**Films with (110) faces: ionisation energy and band gap**

This brief covers 14 films with (110) faces. The ionisation energy and band gap in the table come from my HSE06@PBE calculations in GPAW. The geometries come from an earlier relaxation with PBEsol.

\begin{tabular}{lrrrr}
\hline
crystal & crystal structure & film & ionisation energy (eV) & band gap (eV) \\
\hline
HfSiO4(110) & I4\_1/amd & 4.6 Å & 9.12 & 5.8 \\
KNaCl2(110) & – & 9 Å, Na at the surface & 7.37 & 5.4 \\
Mg2As2O7(110) & C2/m & 5.1 Å & 9.07 & 5.3 \\
CsBrF(110) & I4/mmm & 6.1 Å & 6.53 & 4.0 \\
MgSe(110) & zinc blende & 12.6 Å & 6.93 & 3.7 \\
ZnS(110) & zinc blende & 13.3 Å & 6.86 & 3.6 \\
GeSnO4(110) & I4\_1md & 9.2 Å & 9.44 & 3.4 \\
YAl2N3(110) & Cmc2\_1 & 10.0 Å & 4.56 & 3.1 \\
BaO(110) & rock salt & 9.8 Å & 3.74 & 2.6 \\
Ga3AsP2(110) & Cmc2\_1 & 11.4 Å & 5.65 & 2.0 \\
MgCdSe2(110) & Pmn2\_1 & 7.6 Å & 6.13 & 1.9 \\
SrSnS2(110) & – & 8 Å, Sn at the surface & 5.65 & 1.8 \\
GaP(110) & zinc blende & 15.4 Å & 5.74 & 1.7 \\
MgSiAs2(110) & I-42d & 8.4 Å & 5.59 & 1.5 \\
\hline
\end{tabular}

For ionisation energy, the range runs from 3.74 eV for BaO(110) up to 9.44 eV for GeSnO4(110). Where the ionisation energy is higher, the band gap is usually larger too. GaP(110) and YAl2N3(110) do not fit the tendency. With 5.74 eV against 4.56 eV, GaP(110) has the higher ionisation energy, while its band gap of 1.7 eV is smaller than the 3.1 eV of YAl2N3(110). For the 4 entries that contain oxygen, the mean ionisation energy comes to 7.84 eV. For the others it is 6.10 eV.